Crystals of three elements: calculated mean nearest-neighbour distance and formation energy

The mean nearest-neighbour distance and formation energy given below for 10 crystals of three elements come from calculations with LDA in SIESTA. Unlike the other columns, the mean atomic mass comes straight from the chemical formula and was not calculated.

| crystal | mean nearest-neighbour distance (Å) | formation energy (eV/atom) | mean atomic mass (u) |
|---|---|---|---|
| Zr3TaN4 (R-3m) | 2.227 | -2.23 | 63.83 |
| In3As2P (I-4m2) | 2.586 | -0.22 | 87.55 |
| Sc2Sb2Te3 (R-3m) | 2.916 | -0.21 | 102.32 |
| CoNi2Pd (P2/m) | 2.503 | 0.10 | 70.68 |
| MgGeO3 (P4mm) | 1.857 | -2.18 | 28.99 |
| CoPt3Si4 (Pm) | 2.342 | -0.73 | 94.56 |
| Re3WTe8 (Imm2) | 2.684 | 0.23 | 146.94 |
| SnSb2Te4 (R-3m) | 3.056 | -0.18 | 124.66 |
| Ca4Te3Se (Pm-3m) | 3.061 | -1.84 | 77.76 |
| ReW2O9 (P-3m1) | 1.870 | -2.38 | 58.16 |

The largest mean nearest-neighbour distance in the table belongs to Ca4Te3Se, at 3.061 Å, while MgGeO3 has the smallest, at 1.857 Å. On the whole, crystals with a higher mean atomic mass also tend to have a larger mean nearest-neighbour distance, although the trend is not without exceptions. Re3WTe8 and Ca4Te3Se run against this tendency. Although the mean atomic mass of Re3WTe8 is higher, 146.94 u as against 77.76 u, its mean nearest-neighbour distance (2.684 Å) is smaller than that of Ca4Te3Se (3.061 Å).